I've put the surface energy and mean nearest-neighbour distance of 12 films that contain lanthanum into the table below. The figures come from PBE calculations run in CP2K.

```
crystal         crystal structure    film  surface energy (J/m²)  mean nearest-neighbour distance (Å)
LaC2(110)                  I4/mmm   5.6 Å                  0.579                                1.745
LaTi2TaO8(100)              I-4m2  10.6 Å                  0.172                                1.873
LaAgO2(11-20)                R-3m   7.7 Å                  0.655                                2.121
LaLuO3(11-20)                P3m1   3.8 Å                  0.885                                2.162
NaLaO2(001)              I4_1/amd  11.4 Å                  0.488                                2.405
La2O3(0001)                 P-3m1  18.1 Å                  0.669                                2.450
LaNiSi2(001)                 Cmcm   4.1 Å                  1.322                                2.507
La2BiO2(100)               I4/mmm   4.1 Å                  0.690                                2.525
LaIr2As2(100)              P4/nmm   4.3 Å                  0.841                                2.547
LaGa2(11-20)               P6/mmm  10.7 Å                  1.180                                2.801
LaCl3(0001)                P6_3/m   8.7 Å                  0.306                                2.823
LaSb(001)               rock salt  19.4 Å                  0.493                                3.244
```

The mean nearest-neighbour distance and the surface energy seem to vary quite independently of each other in these crystals. The surface energy ranges from 0.172 J/m² for LaTi2TaO8(100) up to 1.322 J/m² for LaNiSi2(001).